Crystals that contain silicon: formation energy and maximum atomic spin moment

For 7 crystals that contain silicon, the table reports the formation energy and maximum atomic spin moment, computed at the PBE+U level in VASP 6.6.1. The column of mean atomic mass is computed from composition, not from the calculations.

```
crystal               formation energy (eV/atom)  max. spin moment of an atom (μB)  mean atomic mass (u)
Sr2FeSi2O7 (P-42_1m)                       -3.13                              3.72                  33.3
K2VSi2O7 (C2/c)                            -2.80                              1.01                  24.8
VAgSi2O6 (C2/c)                            -2.60                              1.90                  31.1
GdSiNO2 (P6_3/mcm)                         -1.80                              6.85                  46.3
Gd2IrSi3 (P6/mmm)                          -0.89                              6.92                  98.5
GdPt3Si (P4/nmm)                           -0.81                              6.89                 154.1
GdAuSi2 (Immm)                             -0.53                              6.92                 102.6
```

A larger maximum atomic spin moment goes, for most of the crystals, with a higher mean atomic mass. The tendency does not hold for Gd2IrSi3 and GdPt3Si. Although the maximum atomic spin moment of Gd2IrSi3 is larger (6.92 μB compared with 6.89 μB), its mean atomic mass, 98.5 u, is lower than that of GdPt3Si, 154.1 u. A similar maximum atomic spin moment does not imply a similar mean atomic mass: GdSiNO2 (6.85 μB, 46.3 u) and Gd2IrSi3 (6.92 μB, 98.5 u) are an example. Averaged over the 4 crystals that contain gadolinium, the maximum atomic spin moment is 6.89 μB, while the remaining crystals average 2.21 μB.